## Computed effective electron mass and minimum direct gap of crystals that contain nitrogen

GLLB-SC calculations in GPAW supplied the effective electron mass and minimum direct gap of the 16 crystals that contain nitrogen in the following table. Structural relaxation preceded these calculations and was done with PBEsol. Mean atomic masses were obtained from the formulae rather than computed.

\begin{tabular}{lrrr}
\hline
crystal & mean atomic mass (u) & electron mass (mₑ) & minimum direct gap (eV) \\
\hline
ZrHfN2F2 (P-4m2) & 56 & 2.105 & 6.302 \\
AlBN2 (Cm) & 16 & 0.763 & 5.145 \\
LiPN2 (I-42d) & 16 & 0.490 & 7.377 \\
Ca4SbBr2N (I-4m2) & 57 & 0.451 & 3.330 \\
CuPN2 (I-42d) & 31 & 0.389 & 4.121 \\
Mg4Hf2SiGeN8 (P1) & 42 & 0.341 & 5.084 \\
ScAlN2 (P3m1) & 25 & 0.333 & 5.799 \\
Al5GaN6 (P3m1) & 24 & 0.320 & 5.450 \\
Al3InN4 (P3m1) & 31 & 0.309 & 2.652 \\
MgGeN2 (Pna2\_1) & 31 & 0.285 & 4.708 \\
BeCdNCl (P3m1) & 43 & 0.273 & 1.606 \\
AlGa2N3 (Cmc2\_1) & 35 & 0.246 & 4.229 \\
SiGe4SnN8 (R3m) & 39 & 0.208 & 3.213 \\
GeSn2N4 (Pm) & 52 & 0.173 & 1.673 \\
Ge2SnN4 (R3m) & 46 & 0.157 & 1.980 \\
Ga2InN3 (Cm) & 49 & 0.126 & 1.555 \\
\hline
\end{tabular}

The minimum direct gap and the effective electron mass broadly go together: crystals whose minimum direct gap is larger mostly have a larger effective electron mass. An exception is Al5GaN6: its minimum direct gap is larger than that of Ca4SbBr2N (5.450 eV against 3.330 eV), yet its effective electron mass is smaller (0.320 mₑ against 0.451 mₑ). A further exception is AlGa2N3: its minimum direct gap of 4.229 eV is larger than the 2.652 eV of Al3InN4, yet its effective electron mass of 0.246 mₑ is smaller than the 0.309 mₑ of Al3InN4.